We have now completed LDA calculations in CP2K for 8 crystals of space group I-4m2, and the table below gives the resulting band gap, volume per atom and formation energy for each of them.

\begin{tabular}{lrrr}
\hline
crystal & band gap (eV) & volume per atom (Å³) & formation energy (eV/atom) \\
\hline
Al7SbAs6 & 1.2 & 23.133 & -0.441 \\
AlIn2P3 & 1.2 & 23.124 & -0.348 \\
In7SbAs6 & 0.0 & 28.474 & -0.185 \\
In2CuAsSe2 & 0.0 & 24.962 & -0.338 \\
Si5Sn & 0.3 & 21.494 & 0.088 \\
VGaSi2O8 & 1.3 & 9.166 & -2.512 \\
Ga7SbAs6 & 0.2 & 22.978 & -0.288 \\
Al3Ga2P5 & 1.5 & 19.896 & -0.552 \\
\hline
\end{tabular}

The values Al7SbAs6 1.2 eV, Ga7SbAs6 0.2 eV, In7SbAs6 0.0 eV show the band gap falling with every step down the group of the one element that changes. There is a general tendency for the band gap to be smaller where the formation energy is higher, even if not every crystal follows it. The comparison between Si5Sn and In2CuAsSe2 runs the other way. Although the formation energy of Si5Sn is higher, at 0.088 eV/atom against -0.338 eV/atom, its band gap is larger, at 0.3 eV against 0.0 eV. On average, the band gap is 1.3 eV among the 3 crystals that contain aluminium, compared with 0.4 eV among the rest of the table.

Since LDA typically underestimates volumes slightly, the densities it gives are slightly higher than measured.